The minimum direct gap and effective electron mass listed here for 7 crystals of four elements are calculated values. We obtained them with PBE+U in VASP. All crystal structures were first relaxed with PBE, and the calculations were then done on those structures. No calculation went into the mean atomic mass. It is derived from the formula of each crystal.

| crystal | structure | mean atomic mass (u) | minimum direct gap (eV) | electron mass (mₑ) |
|---|---|---|---|---|
| SrHfAl2O6 | Imm2 | 41.61 | 4.03 | 1.201 |
| Ba2SrHf3O9 | P4/mmm | 69.45 | 3.89 | 0.487 |
| ZrHf2SiO8 | P2 | 50.36 | 3.70 | 0.928 |
| SrZrAl2O6 | Imm2 | 32.88 | 3.54 | 1.276 |
| ZrTiMn2O6 | R3 | 34.50 | 2.88 | 2.621 |
| Zn2GeSnO6 | R3 | 41.81 | 1.51 | 0.195 |
| Zn6Hg2SeS7 | P3m1 | 68.55 | 0.85 | 0.125 |

Across the table, a higher mean atomic mass tends to go with a smaller effective electron mass. Compare Ba2SrHf3O9 with Zn2GeSnO6. Although Ba2SrHf3O9 has the higher mean atomic mass (69.45 u, against 41.81 u), its effective electron mass of 0.487 mₑ is larger than the 0.195 mₑ of Zn2GeSnO6.

These results do not establish that every crystal in the set can be made, and some of them exist only on paper.